# Crystals that contain cobalt: formation energy and Young's modulus

For 14 crystals that contain cobalt, the formation energy and Young's modulus listed here were obtained from calculations with PET-OMat-S, carried out in UPET 0.3.1.

```
crystal	structure	formation energy (eV/atom)	Young's modulus (GPa)
ZrTaCo4Si4	Cmmm	-0.6471	238
Co3Cu3Sb2	Amm2	0.1260	126
Al2CoRu	Heusler	-0.6312	270
Al2Co	P-3m1	-0.2198	134
Co2Si3Ge	Pn-3m	-0.3396	168
Co3CuAg2Sn2	Pmm2	0.2130	89
AlCo3Ni4	P2/m	-0.1406	212
Al5Co2Ir3	C2/m	-0.8098	239
CoNiIrSi6	I4mm	-0.4386	126
Co3Pd	Cu3Au type	0.0626	225
MgCo6Si4Ge2	P3m1	-0.3718	239
Co2Pt2SnSb	R3m	-0.0258	29
TiNbAl3Co3	P-4m2	-0.2841	148
Fe2CoNi	R-3m	0.0226	131
```

Taken as a whole, the table shows a lower formation energy for crystals whose Young's modulus is higher. An exception is found in Co3Pd and CoNiIrSi6. The Young's modulus of Co3Pd is higher (225 GPa against 126 GPa), but its formation energy, at 0.0626 eV/atom, is higher than that of CoNiIrSi6, at -0.4386 eV/atom. The 4 crystals that contain silicon have a mean formation energy of -0.4493 eV/atom, while the remaining crystals have a mean of -0.1687 eV/atom.